Computed volume per atom and density for crystals of two elements

The following table gives volume per atom and density for 14 crystals of two elements. The values were obtained with BLYP+D4, as implemented in the unnamed code. Unlike the other columns, the mean atomic mass requires no calculation beyond the formula.

| crystal | volume per atom (Å³) | mean atomic mass (u) | density (g/cm³) |
|---|---|---|---|
| ZrB2 (P6/mmm) | 10.09 | 37.6 | 6.2 |
| GaN (zinc blende) | 11.41 | 41.9 | 6.1 |
| HfO2 (P2_1/c) | 11.84 | 70.2 | 9.8 |
| MnPt (P4/mmm) | 15.06 | 125.0 | 13.8 |
| FeO (rock salt) | 9.90 | 35.9 | 6.0 |
| WSi2 (I4/mmm) | 13.45 | 80.0 | 9.9 |
| ZnSe (zinc blende) | 22.99 | 72.2 | 5.2 |
| TiSi2 (Fddd) | 13.99 | 34.7 | 4.1 |
| InP (rock salt) | 21.10 | 72.9 | 5.7 |
| TaN (rock salt) | 10.82 | 97.5 | 15.0 |
| GaN (WC type) | 10.03 | 41.9 | 6.9 |
| SnO2 (fluorite) | 11.28 | 50.2 | 7.4 |
| TlBr (CsCl type) | 35.54 | 142.1 | 6.6 |
| ScAl3 (Cu3Au type) | 16.61 | 31.5 | 3.1 |

- As a tendency, the density is higher for the crystals with a higher mean atomic mass.
- InP does not follow this tendency: its mean atomic mass is higher than that of GaN (WC type) (72.9 u compared with 41.9 u), yet its density is lower (5.7 g/cm³ compared with 6.9 g/cm³).
- The lower density of InP comes from its volume per atom of 21.10 Å³, compared with 10.03 Å³ for GaN (WC type). This outweighs its heavier atoms.